The maximum zone-centre phonon frequency without LO shift, Poisson's ratio and bulk modulus of crystals that contain indium

Below are calculated values for 16 crystals that contain indium. The table gives the maximum zone-centre phonon frequency without LO shift, Poisson's ratio and bulk modulus, computed with PET-MAD-S 1.6 in UPET 0.3.1. The mean atomic mass is not a result of the calculations. It follows from the formula.

```
crystal,structure,"max. phonon at Γ, no LO shift (cm⁻¹)",mean atomic mass (u),Poisson's ratio,bulk modulus (GPa)
Al4GaInN6,Cm,799.27,31,0.260,191
In5BN6,P31m,790.62,56,0.312,166
Al2InSbN4,Pm,750.92,43,0.380,138
Sc2AlInN4,R3m,722.05,36,0.236,212
ScAlIn2N4,Cm,663.83,45,0.319,153
ScInN2,Pna2_1,605.69,47,0.339,133
ScIn5N6,P31m,579.02,59,0.328,136
InN,wurtzite,569.04,64,0.327,139
Al2In3Sb3As2,R3m,359.24,91,0.289,50
AlIn3Sb2P2,Amm2,352.02,85,0.295,55
AlIn5As6,P-4m2,350.37,88,0.300,58
V2In,I4/mmm,324.39,72,0.303,142
In8Sb3P5,Pm,317.03,90,0.299,55
In4Sb3P,Pmm2,289.39,107,0.295,47
InPd7,Fm-3m,215.16,107,0.376,156
In6SbAs5,Pm,214.23,99,0.311,53
```

The maximum zone-centre phonon frequency without LO shift and the mean atomic mass tend to move in opposite directions. A higher maximum zone-centre phonon frequency without LO shift usually comes with a lower mean atomic mass. Al2In3Sb3As2 and V2In break the tendency. With 359.24 cm⁻¹, Al2In3Sb3As2 has a higher maximum zone-centre phonon frequency without LO shift than V2In, which has 324.39 cm⁻¹. Yet the mean atomic mass of Al2In3Sb3As2, 91 u, is higher than that of V2In, 72 u. Of the crystals in the table, 8 contain nitrogen. They average 685.05 cm⁻¹ in maximum zone-centre phonon frequency without LO shift. The remaining crystals average 302.73 cm⁻¹.